Crystals of space group I-4m2: band gaps

For 9 crystals of space group I-4m2, the table gives band gaps as calculated with HSE06 in VASP 6.6.1. Before these calculations, all structures had been relaxed with PBEsol. The formula alone fixes the mean atomic mass, so it is not a result of the calculations.

```
crystal	mean atomic mass (u)	band gap (eV)
HfTiSiGeO8	37.9	2.716
Mg2Cd3TeS4	64.2	1.850
ZrGeO4	38.0	4.803
Be4CdSe5	54.3	3.274
GaIn2N3	56.9	1.068
AlIn2Sb3	103.7	0.996
In3As2P	87.5	0.741
Ga4InSb5	100.3	0.684
Cu2AgI3	102.6	2.526
```

At 4.803 eV, the band gap of ZrGeO4 is the largest in the table. At 0.684 eV, that of Ga4InSb5 is the smallest. Crystals with a higher mean atomic mass mostly have a smaller band gap.

One exception is AlIn2Sb3. Its mean atomic mass is higher than that of Ga4InSb5, 103.7 u against 100.3 u, but its band gap is larger, 0.996 eV against 0.684 eV. Cu2AgI3 is a further exception: its mean atomic mass is higher than that of GaIn2N3 (102.6 u against 56.9 u), yet its band gap is larger (2.526 eV against 1.068 eV).